The table lists the density and mean nearest-neighbour distance of 10 crystals of space group R3m. All values were calculated with r2SCAN+D3(BJ) in the unnamed code.

| crystal | density (g/cm³) | mean nearest-neighbour distance (Å) |
|---|---|---|
| WTeSe | 9.45 | 2.599 |
| Tl4TeSeC2 | 8.48 | 2.420 |
| Bi4TeSe5 | 7.54 | 2.932 |
| MoTeSe | 7.35 | 2.596 |
| GaHgSbTe | 6.88 | 2.670 |
| HgCdTe2 | 6.79 | 2.823 |
| ScBiTe2S | 6.17 | 2.876 |
| TiTe2 | 6.09 | 2.783 |
| ScGaTeSe2 | 5.45 | 2.679 |
| ZnS | 4.20 | 2.321 |

The density and the mean nearest-neighbour distance show no clear relation in this table.